**A comparison of work function, surface energy and mean nearest-neighbour distance across films with (110) faces**

This table collects calculated work function, surface energy and mean nearest-neighbour distance for 11 films with (110) faces. The calculations were carried out in VASP 6.6.1 with PBE.

| crystal | crystal structure | film | work function (eV) | surface energy (J/m²) | mean nearest-neighbour distance (Å) |
|---|---|---|---|---|---|
| InNi2Sn(110) | Heusler | 4.5 Å | 4.46 | 0.644 | 2.68 |
| PbTe(110) | rock salt | 7.0 Å | 4.45 | 0.425 | 3.20 |
| YPdGe(110) | half-Heusler | 6.8 Å | 3.52 | 1.075 | 2.66 |
| AlInPt(110) | half-Heusler | 4.4 Å | 4.03 | 0.857 | 2.53 |
| Sn(110) | I4_1/amd | 4.2 Å | 4.37 | 0.420 | 2.96 |
| WMoSi4(110) | Cmme | 7.9 Å | 4.79 | 2.433 | 2.47 |
| ZnPt(110) | P4/mmm | 14.2 Å | 4.68 | 1.545 | 2.67 |
| VNiPt(110) | Imm2 | 6.5 Å | 4.99 | 1.972 | 2.52 |
| PbSe(110) | rock salt | 6.5 Å | 4.39 | 0.506 | 3.03 |
| IrRu(110) | P4/mmm | 3.8 Å | 5.26 | 2.994 | 2.57 |
| Ga2Ni3Sb2(110) | C2/m | 7.3 Å | 4.41 | 0.979 | 2.40 |

- Crystals whose mean nearest-neighbour distance is larger mostly turn out to have a lower surface energy.
- IrRu(110) and Ga2Ni3Sb2(110) are a case where the tendency fails, since IrRu(110) has the larger mean nearest-neighbour distance (2.57 Å compared with 2.40 Å) but a surface energy that is higher (2.994 J/m² compared with 0.979 J/m²).
- A further exception is found with ZnPt(110) and AlInPt(110). Here ZnPt(110) has the larger mean nearest-neighbour distance (2.67 Å against 2.53 Å), yet its surface energy is higher than that of AlInPt(110) (1.545 J/m² against 0.857 J/m²).
- The mean nearest-neighbour distance ranges from 2.40 Å for Ga2Ni3Sb2(110) up to 3.20 Å for PbTe(110).
- AlInPt(110) and VNiPt(110) have almost the same mean nearest-neighbour distance (2.53 Å and 2.52 Å), but their surface energy differs clearly, at 0.857 J/m² and 1.972 J/m².